## Table of elastic constant C13, density of states near the Fermi level and bulk modulus for crystals of space group P4/mmm

Below are calculated values of elastic constant C13, density of states near the Fermi level and bulk modulus for 18 crystals of space group P4/mmm. The calculations used PBEsol in the unnamed code.

| crystal | C13 (GPa) | DOS within 0.2 eV of the Fermi level (states/eV per atom) | bulk modulus (GPa) |
|---|---|---|---|
| Pt5Rh | 243.3 | 1.75 | 290.22 |
| Ta2PtW | 236.4 | 0.77 | 264.02 |
| NbPtRh2 | 208.5 | 0.66 | 285.28 |
| TaW2Mo | 182.1 | 0.38 | 283.86 |
| CoRuSi2 | 165.4 | 0.46 | 254.70 |
| Ta2NbMo3 | 157.3 | 0.60 | 243.22 |
| HfV3N4 | 142.3 | 0.79 | 295.73 |
| TaAlC2 | 137.6 | 0.22 | 271.91 |
| TiNb3 | 131.1 | 1.69 | 160.66 |
| NbVC2 | 125.5 | 0.51 | 316.06 |
| Al3Ni2Ru | 124.9 | 0.37 | 185.04 |
| TiAl2Rh | 120.7 | 0.73 | 156.92 |
| Ti2GaCu | 120.4 | 0.87 | 136.56 |
| Ba2MnFeO6 | 109.6 | 0.32 | 158.97 |
| Hf2AlCu | 105.7 | 0.62 | 126.44 |
| Hf3TiC4 | 104.1 | 0.15 | 249.13 |
| Mn6AlAgC2 | 93.7 | 0.66 | 198.84 |
| TiNbAl6 | 47.7 | 0.29 | 122.25 |

The highest bulk modulus here is 316.06 GPa, for NbVC2. The lowest is 122.25 GPa, for TiNbAl6. Crystals with a higher elastic constant C13 mostly have a higher bulk modulus as well. The tendency has exceptions. Ta2PtW has a higher elastic constant C13 than NbVC2, at 236.4 GPa against 125.5 GPa. Yet its bulk modulus is lower, at 264.02 GPa against 316.06 GPa. A similar elastic constant C13 does not mean a similar bulk modulus. NbVC2 has 125.5 GPa and 316.06 GPa, while Al3Ni2Ru has 124.9 GPa and 185.04 GPa.